Calculated elastic constant C13, density, mean nearest-neighbour distance and elastic constant C33 of crystals that contain chlorine

In the table below, 10 crystals that contain chlorine are listed together with their elastic constant C13, density, mean nearest-neighbour distance and elastic constant C33, which were calculated with SevenNet-0+D3(BJ) using SevenNet 0.13.0.

| crystal | C13 (GPa) | density (g/cm³) | mean nearest-neighbour distance (Å) | C33 (GPa) |
|---|---|---|---|---|
| Ca3Ga2Cl2O5 (I4/mmm) | 49.32 | 4.05 | 2.22 | 84.68 |
| CuAgCl2 (P-4m2) | 48.53 | 4.54 | 2.38 | 66.23 |
| NbSbN2Cl2 (R3m) | 29.60 | 4.85 | 2.32 | 49.04 |
| LuTlAsCl (R3m) | 24.94 | 7.42 | 2.83 | 49.94 |
| Ca2NCl (P-3m1) | 17.84 | 2.87 | 2.56 | 127.23 |
| Hg2ICl (I4mm) | 14.02 | 7.45 | 2.59 | 59.60 |
| ZnCl2 (P4_2/nmc) | 11.41 | 3.11 | 2.29 | 16.85 |
| CdCl2 (CdI2 type) | 7.41 | 3.95 | 2.66 | 18.77 |
| MgCl2 (CdI2 type) | 4.62 | 2.34 | 2.50 | 21.56 |
| Sc2Br3Cl3 (R3) | 1.72 | 3.29 | 2.55 | 17.08 |

In this set, the elastic constant C13 is highest for Ca3Ga2Cl2O5 and lowest for Sc2Br3Cl3, with values of 49.32 GPa and 1.72 GPa. For most entries, a higher elastic constant C33 is accompanied by a higher elastic constant C13. An exception is found in Ca2NCl and CuAgCl2: Ca2NCl has the higher elastic constant C33 of the two (127.23 GPa against 66.23 GPa), yet its elastic constant C13 is lower than that of CuAgCl2 (17.84 GPa against 48.53 GPa).

The calculations do not establish that every crystal listed can be made. Some are hypothetical and exist only on paper.